## A table of films that contain copper with their mean nearest-neighbour distance and surface energy

We start from a table of 10 films that contain copper. The columns give the mean nearest-neighbour distance and surface energy, which were obtained from MEAM calculations run in LAMMPS 22 Jul 2025.

| crystal | crystal structure | film | mean nearest-neighbour distance (Å) | surface energy (J/m²) |
|---|---|---|---|---|
| NiCu2(111) | fluorite | 19.0 Å | 2.3465 | 0.94 |
| Cu5Pd(100) | C2/m | 12.7 Å | 2.5052 | 1.02 |
| Cu4Pt(001) | Immm | 13.2 Å | 2.5270 | 1.37 |
| Cu3Pt(111) | Cu3Au type | 6.4 Å | 2.5817 | 1.39 |
| Ni3Cu(111) | Cu3Au type | 4.0 Å | 2.4430 | 1.44 |
| CoCu2(110) | I4/mmm | 3.5 Å | 2.4095 | 1.51 |
| Ni2Cu3(10-11) | R-3m | 4.3 Å | 2.4456 | 1.57 |
| NiCu(110) | P4/mmm | 5.2 Å | 2.4830 | 1.58 |
| CoCu(11-20) | R-3m | 6.2 Å | 2.4377 | 1.70 |
| CuPt(110) | P4/mmm | 3.9 Å | 2.6025 | 1.98 |

Reading down the surface energy column, CuPt(110) has the highest value at 1.98 J/m², and NiCu2(111) has the lowest at 0.94 J/m². In this set of crystals, knowing the surface energy tells us little about the mean nearest-neighbour distance.